**Crystals that contain titanium compared by band gaps**

We calculate the band gaps of 6 crystals that contain titanium. We use PW91 and run the calculations in VASP. The table below shows the results. We take the structures as relaxed with PBE+D3(BJ). The formula fixes the mean atomic mass. The calculations do not produce it.

| crystal | mean atomic mass (u) | band gap (eV) |
|---|---|---|
| TiCl2F2 (Cmmm) | 31 | 1.181 |
| Ti3Br2Cl4F6 (C2/m) | 37 | 0.859 |
| Ti3Br4Cl2F6 (C2/m) | 43 | 0.654 |
| Ti3Br5ClF6 (C2) | 46 | 0.569 |
| TiBr2F2 (Cmmm) | 49 | 0.494 |
| Hf2TiSe6 (R-3) | 98 | 0.000 |

In this table every step up in band gap is a step down in mean atomic mass. The two orders are exact reverses. Calculations like these leave open whether each crystal can actually be made. A few may exist only on paper.